Calculations with LDA in SIESTA 5.4.2 provide the elastic constant C33, elastic constant C12 and minimum direct gap of the 6 crystals that contain tungsten shown in the table below.

| crystal | C33 (GPa) | C12 (GPa) | minimum direct gap (eV) |
|---|---|---|---|
| WO3 (P4/nmm) | 284 | 216 | 0.394 |
| WTe2 (R3m) | 60 | 34 | 1.193 |
| WO3 (P6/mmm) | 630 | 93 | 1.250 |
| WSeS (P3m1) | 49 | 12 | 1.367 |
| WS2 (P6_3/mmc) | 83 | 58 | 1.917 |
| BaSrW2O8 (I-4) | 100 | 79 | 4.373 |

- A higher elastic constant C33 is, for the most part, accompanied by a higher elastic constant C12.
- WO3 (P6/mmm) departs from this tendency. Its elastic constant C33 is higher than that of WO3 (P4/nmm) (630 GPa against 284 GPa), yet its elastic constant C12 is lower (93 GPa against 216 GPa).
- WO3 (P4/nmm) stands at the upper end of the range, with an elastic constant C12 of 216 GPa, and WSeS at the lower end, with 12 GPa.
- Of the crystals in the table, 3 contain oxygen. Their mean elastic constant C12 is 129 GPa, while that of the remaining crystals is 35 GPa.